### Calculated formation energy and density of crystals of space group I-4

For 15 crystals of space group I-4, the formation energy and density given below were calculated with MACE-MPA-0 in MACE.

<table>
<tr><th>crystal</th><th>formation energy (eV/atom)</th><th>density (g/cm³)</th></tr>
<tr><td>ScTaSi2O8</td><td>-3.0326</td><td>5.827</td></tr>
<tr><td>YNbSi2O8</td><td>-2.9530</td><td>4.867</td></tr>
<tr><td>LiAgB2O4</td><td>-1.9296</td><td>4.696</td></tr>
<tr><td>BeTeO4</td><td>-1.5513</td><td>3.751</td></tr>
<tr><td>Mg2SiSnN4</td><td>-0.7799</td><td>4.138</td></tr>
<tr><td>ZnIn2Se4</td><td>-0.6106</td><td>5.076</td></tr>
<tr><td>LiAgB2S4</td><td>-0.5250</td><td>3.547</td></tr>
<tr><td>VCrS4</td><td>-0.4872</td><td>2.666</td></tr>
<tr><td>Zn2GaPN4</td><td>-0.4584</td><td>5.469</td></tr>
<tr><td>BeAg2SnSe4</td><td>-0.3922</td><td>5.466</td></tr>
<tr><td>LiAgB2Se4</td><td>-0.3103</td><td>4.984</td></tr>
<tr><td>Al4InSb4P</td><td>-0.2088</td><td>4.295</td></tr>
<tr><td>MgHgSn2As4</td><td>-0.1418</td><td>5.444</td></tr>
<tr><td>MgZnSn2Sb4</td><td>-0.0889</td><td>5.007</td></tr>
<tr><td>ZnCdSn2Sb4</td><td>-0.0441</td><td>5.498</td></tr>
</table>

At the top of the density scale stands ScTaSi2O8 with 5.827 g/cm³, at the bottom VCrS4 with 2.666 g/cm³. The density and the formation energy show no clear relation in this table. Moving down the group gives no uniform change in density: LiAgB2O4 4.696 g/cm³, LiAgB2S4 3.547 g/cm³, LiAgB2Se4 4.984 g/cm³.